# Maximum shift of a host atom, maximum atomic spin moment and maximum gap near the Fermi level of point defects in crystals that contain fluorine

This table covers 11 point defects in crystals that contain fluorine. For each, the maximum shift of a host atom, maximum atomic spin moment and maximum gap near the Fermi level were computed with r2SCAN. The unnamed code was used.

| crystal | crystal structure | defect | max. shift of a host atom (Å) | max. spin moment of an atom (μB) | max. gap near the Fermi level (eV) |
|---|---|---|---|---|---|
| RbMgF3 | cubic perovskite | Rb vacancy, cell of 39 atoms | 0.1 | 0.05 | 8.252 |
| CaF2 | Pnma | F vacancy (3-fold site), cell of 23 atoms | 0.0 | 0.03 | 5.781 |
| KMgF3 | cubic perovskite | F vacancy, cell of 39 atoms | 0.0 | 0.02 | 5.605 |
| RbCaF3 | cubic perovskite | F vacancy, cell of 39 atoms | 0.1 | 0.03 | 5.521 |
| RbZnF3 | cubic perovskite | Zn vacancy, cell of 34 atoms | 0.3 | 0.12 | 5.327 |
| KZnF3 | cubic perovskite | F interstitial, cell of 36 atoms | 1.1 | 0.08 | 4.908 |
| Rb3KH2F2 | I4/mmm | F vacancy, cell of 31 atoms | 0.2 | 0.02 | 2.345 |
| KNiF3 | cubic perovskite | Ni vacancy, cell of 39 atoms | 0.2 | 1.69 | 1.776 |
| HfSF2 | P4/mmm | F vacancy, cell of 31 atoms | 0.1 | 0.07 | 0.999 |
| MoBiF6 | R-3 | Bi vacancy, cell of 31 atoms | 0.3 | 1.98 | 0.822 |
| MnNiF6 | R-3 | Mn-on-Ni antisite, cell of 32 atoms | 0.0 | 3.93 | 0.554 |

When the crystals are compared, a larger maximum gap near the Fermi level is usually matched by a smaller maximum atomic spin moment. The Rb vacancy in RbMgF3 is an exception. Its maximum gap near the Fermi level is larger than that of the F vacancy in Rb3KH2F2 (8.252 eV against 2.345 eV). Yet its maximum atomic spin moment, 0.05 μB, is larger than that of the F vacancy in Rb3KH2F2, 0.02 μB.